For 13 crystals that contain hafnium, the volume per atom, density and formation energy were calculated with LDA, using VASP 6.6.1. The table collects the results. Mean atomic masses are given by the formula of each crystal and are not results of the calculations.

```
crystal    structure  mean atomic mass (u)  volume per atom (Å³)  density (g/cm³)  formation energy (eV/atom)
Li2HfMoO6        R-3                    38                 10.32            6.181                       -2.86
HfTi3Si4        Pmmm                    54                 14.55            6.198                       -0.59
HfTiGe2O8      I-4m2                    42                 10.90            6.342                       -2.75
HfSn3O8         C2/m                    55                 12.00            7.643                       -2.51
Hf3Si3N8          R3                    52                 11.25            7.716                       -1.51
Zr6HfCN6          Cm                    59                 11.69            8.339                       -2.04
Hf2Ti2C3N        R3m                    63                 10.72            9.739                       -1.27
YHfN2           R-3m                    74                 12.33            9.946                       -2.22
ZrHfN2         P-3m1                    74                 11.37           10.873                       -2.16
Hf3Nb2Ga3   P6_3/mcm                   116                 17.49           11.043                       -0.51
HfO2        fluorite                    70                 10.32           11.286                       -3.96
Hf5Nb3            Pm                   146                 19.46           12.493                        0.15
Hf3Ta2Ga3   P6_3/mcm                   138                 17.46           13.156                       -0.48
```

The volume per atom and the formation energy tend to rise together: a larger volume per atom usually comes with a higher formation energy. The tendency does not hold for HfSn3O8 and Hf2Ti2C3N. The volume per atom of HfSn3O8 is larger (12.00 Å³ against 10.72 Å³), but its formation energy is lower (-2.51 eV/atom against -1.27 eV/atom). A mean volume per atom of 10.88 Å³ holds for the 4 crystals that contain oxygen, against 14.04 Å³ for the rest.

With LDA, calculated volumes usually fall a little below measured ones. The densities are correspondingly slightly high.